### Distance to the site's neighbours and substitution energy of sodium-doped crystals

Using the unnamed code with PBEsol, we obtained the distance to the site's neighbours and substitution energy of 17 sodium-doped crystals, listed in the table below.

```json
[
  {"crystal": "InN", "crystal structure": "wurtzite", "defect": "Na-doped, cell of 48 atoms", "mean distance to neighbours (Å)": 2.34, "substitution energy (eV)": 3.4},
  {"crystal": "GaCuHg2Se4", "crystal structure": "I-42m", "defect": "Na-doped, cell of 32 atoms", "mean distance to neighbours (Å)": 2.72, "substitution energy (eV)": -0.8},
  {"crystal": "Sr3V2O8", "crystal structure": "R-3m", "defect": "Na-doped, cell of 26 atoms", "mean distance to neighbours (Å)": 2.72, "substitution energy (eV)": 5.2},
  {"crystal": "CaSc2O4", "crystal structure": "Cmcm", "defect": "Na-doped, cell of 42 atoms", "mean distance to neighbours (Å)": 2.44, "substitution energy (eV)": 4.7},
  {"crystal": "FeNi3", "crystal structure": "Cu3Au type", "defect": "Na-doped, cell of 32 atoms", "mean distance to neighbours (Å)": 2.55, "substitution energy (eV)": 2.9},
  {"crystal": "Au5Sn", "crystal structure": "R32", "defect": "Na-doped, cell of 24 atoms", "mean distance to neighbours (Å)": 2.92, "substitution energy (eV)": -0.5},
  {"crystal": "Ag3SO4F", "crystal structure": "P-43m", "defect": "Na-doped, cell of 36 atoms", "mean distance to neighbours (Å)": 2.39, "substitution energy (eV)": -3.6},
  {"crystal": "Cu2ZnSnS4", "crystal structure": "I-4", "defect": "Na-doped, cell of 32 atoms", "mean distance to neighbours (Å)": 2.56, "substitution energy (eV)": -0.8},
  {"crystal": "SrO2", "crystal structure": "Cmcm", "defect": "Na-doped, cell of 48 atoms", "mean distance to neighbours (Å)": 2.54, "substitution energy (eV)": 3.9},
  {"crystal": "BaRuO3", "crystal structure": "cubic perovskite", "defect": "Na-doped, cell of 35 atoms", "mean distance to neighbours (Å)": 2.81, "substitution energy (eV)": 3.2},
  {"crystal": "GaSb", "crystal structure": "zinc blende", "defect": "Na-doped, cell of 32 atoms", "mean distance to neighbours (Å)": 2.86, "substitution energy (eV)": 1.5},
  {"crystal": "WSi2", "crystal structure": "I4/mmm", "defect": "Na-doped, cell of 48 atoms", "mean distance to neighbours (Å)": 2.66, "substitution energy (eV)": 4.2},
  {"crystal": "Ca3NbO4", "crystal structure": "Pm-3m", "defect": "Na-doped, cell of 32 atoms", "mean distance to neighbours (Å)": 2.32, "substitution energy (eV)": 1.5},
  {"crystal": "Sr6TaO8", "crystal structure": "Fm-3m", "defect": "Na-doped, cell of 30 atoms", "mean distance to neighbours (Å)": 2.59, "substitution energy (eV)": 0.2},
  {"crystal": "InAs", "crystal structure": "zinc blende", "defect": "Na-doped, cell of 32 atoms", "mean distance to neighbours (Å)": 2.75, "substitution energy (eV)": 1.8},
  {"crystal": "LiZrAlPd", "crystal structure": "F-43m", "defect": "Na-doped, cell of 32 atoms", "mean distance to neighbours (Å)": 2.79, "substitution energy (eV)": 1.6},
  {"crystal": "TiO2", "crystal structure": "I4_1/amd", "defect": "Na-doped, cell of 54 atoms", "mean distance to neighbours (Å)": 2.28, "substitution energy (eV)": 9.3}
]
```

Knowing the distance to the site's neighbours of a crystal here says little about its substitution energy. The distance to the site's neighbours spans from 2.28 Å for Na-doped TiO2 to 2.92 Å for Na-doped Au5Sn. The pure elements serve as the source and sink of atoms for the defect energies, and the defects carry no charge.